The table lists mean nearest-neighbour distance, density and density of states near the Fermi level for 11 crystals that contain indium, calculated with PBE in Quantum ESPRESSO 7.5. Mean atomic masses follow from the chemical formulas and are not results of the calculations.

```
crystal             mean nearest-neighbour distance (Å)  density (g/cm³)  DOS within 0.2 eV of the Fermi level (states/eV per atom)  mean atomic mass (u)
TiIn (WC type)                                   3.0119              6.7                                                       1.26                 81.34
In2CN (R-3m)                                     2.3772              7.8                                                       0.44                 63.91
LaZn2InAs (P4/nmm)                               2.7677              6.8                                                       0.40                 91.88
InCuO2 (P4mm)                                    2.0728              6.6                                                       0.38                 52.59
InCuAgPd3 (P3m1)                                 2.6995             10.5                                                       0.37                100.92
In3Sb2N (I-4m2)                                  2.5718              5.9                                                       0.33                100.33
Hf2InC (P6_3/mmc)                                2.4948             11.3                                                       0.25                120.95
In3B5C (Amm2)                                    1.9565              5.8                                                       0.22                 45.61
In2AsN (P3m1)                                    2.3372              6.0                                                       0.20                 79.64
InAuSe2 (P3m1)                                   2.6117              6.6                                                       0.19                117.43
AlInAs2N4 (P3m1)                                 2.0193              5.1                                                       0.11                 43.46
```

Of the crystals listed, TiIn has the largest mean nearest-neighbour distance (3.0119 Å) and In3B5C the smallest mean nearest-neighbour distance (1.9565 Å). In most cases, the mean atomic mass increases as the mean nearest-neighbour distance does. One exception is TiIn compared with Hf2InC: its mean nearest-neighbour distance is larger (3.0119 Å against 2.4948 Å), but its mean atomic mass is lower (81.34 u against 120.95 u).

Not all of these crystals are necessarily possible to make. Calculations like these do not decide this, and some exist only on paper.